# Surface energy and mean nearest-neighbour distance of films with (110) faces

Using UPET with PET-MAD-S 1.6, I obtained surface energy and mean nearest-neighbour distance for 10 films with (110) faces. These are listed in the table.

<table>
<tr><th>crystal</th><th>crystal structure</th><th>film</th><th>surface energy (J/m²)</th><th>mean nearest-neighbour distance (Å)</th></tr>
<tr><td>NaNO2(110)</td><td>Imm2</td><td>5.9 Å</td><td>0.17</td><td>1.528</td></tr>
<tr><td>NiCu3(110)</td><td>Pmmm</td><td>4.2 Å</td><td>1.79</td><td>2.421</td></tr>
<tr><td>LaMgHg2(110)</td><td>Heusler</td><td>10.5 Å</td><td>0.76</td><td>3.143</td></tr>
<tr><td>Mo(110)</td><td>bcc</td><td>4.5 Å</td><td>2.83</td><td>2.544</td></tr>
<tr><td>HfTiO4(110)</td><td>I4_1/amd</td><td>4.8 Å</td><td>1.19</td><td>1.873</td></tr>
<tr><td>AlNi(110)</td><td>CsCl type</td><td>12.3 Å</td><td>1.63</td><td>2.444</td></tr>
<tr><td>CaO(110)</td><td>rock salt</td><td>13.7 Å</td><td>1.70</td><td>2.311</td></tr>
<tr><td>ZnCu2Hg(110)</td><td>Pmmm</td><td>6.4 Å</td><td>0.92</td><td>2.572</td></tr>
<tr><td>PbS(110)</td><td>rock salt</td><td>8.5 Å</td><td>0.29</td><td>2.735</td></tr>
<tr><td>CuI(110)</td><td>zinc blende</td><td>8.4 Å</td><td>0.16</td><td>2.545</td></tr>
</table>

Comparing the mean nearest-neighbour distance with the surface energy, I find no consistent pattern. The largest mean nearest-neighbour distance in the table belongs to LaMgHg2(110) (3.143 Å), the smallest to NaNO2(110) (1.528 Å).